Crystals that contain cadmium, calculated mean nearest-neighbour distance and effective hole mass

Below are mean nearest-neighbour distance and effective hole mass of 10 crystals that contain cadmium. All values were calculated in VASP with PBEsol+U.

```
crystal,structure,mean nearest-neighbour distance (Å),hole mass (mₑ)
Mg2ZnCdTe4,P3m1,2.7290,0.311
Mg3Cd2O5,I4/mmm,2.1605,0.682
MgCd3Se2S2,P3m1,2.5459,0.351
Ba3CdP2O,P4/mmm,2.5484,0.294
MgCr4CdSe8,F-43m,2.5591,0.469
Mg4CdSe4S,Imm2,2.5433,0.516
ZnAl3GaCdO8,R3m,1.9417,1.096
BeCd3Se2S2,P3m1,2.4155,0.364
TiCdSb2S6,R3,2.4808,0.595
Mg2ZnCdO4,P3m1,1.9806,1.088
```

A larger mean nearest-neighbour distance tends to go with a smaller effective hole mass, with some exceptions. Compared with MgCd3Se2S2, MgCr4CdSe8 has the larger mean nearest-neighbour distance (2.5591 Å against 2.5459 Å), yet its effective hole mass of 0.469 mₑ is larger than the 0.351 mₑ of MgCd3Se2S2. Mg2ZnCdTe4 has the largest mean nearest-neighbour distance (2.7290 Å), ZnAl3GaCdO8 the smallest mean nearest-neighbour distance (1.9417 Å).